Properties of crystals that contain selenium: effective hole mass, effective electron mass and minimum direct gap

The following entries cover 7 crystals that contain selenium. Their effective hole mass, effective electron mass and minimum direct gap are calculated values, obtained with rSCAN in GPAW. The calculations start from structures relaxed beforehand with r2SCAN+D3(BJ). The mean atomic mass is not a calculated result but follows directly from the formula.

\begin{tabular}{lrrrrr}
\hline
crystal & structure & hole mass (mₑ) & electron mass (mₑ) & mean atomic mass (u) & minimum direct gap (eV) \\
\hline
WMoTe2Se2 & P-6m2 & 0.62 & 0.653 & 115.49 & 0.37 \\
Ga2TeSe & P-6m2 & 0.21 & 0.139 & 86.50 & 0.47 \\
In2TeSe & P6\_3mc & 0.18 & 0.098 & 109.05 & 0.54 \\
Ga2TeSe & R3m & 0.30 & 0.144 & 86.50 & 0.88 \\
SeI2 & rutile & 1.33 & 0.494 & 110.92 & 1.14 \\
Mo2Se3S & P3m1 & 0.89 & 0.712 & 76.81 & 1.17 \\
Al2TeSe & R3m & 0.43 & 0.387 & 65.13 & 1.79 \\
\hline
\end{tabular}

Crystals with a larger effective hole mass tend to have a larger effective electron mass as well, although the relation is not strict. The tendency does not hold for SeI2 and WMoTe2Se2. With an effective hole mass of 1.33 mₑ, SeI2 exceeds WMoTe2Se2 (0.62 mₑ), while its effective electron mass of 0.494 mₑ is smaller than the 0.653 mₑ of WMoTe2Se2. No crystal in the table exceeds the effective hole mass of SeI2, which is 1.33 mₑ, and none falls below that of In2TeSe, which is 0.18 mₑ.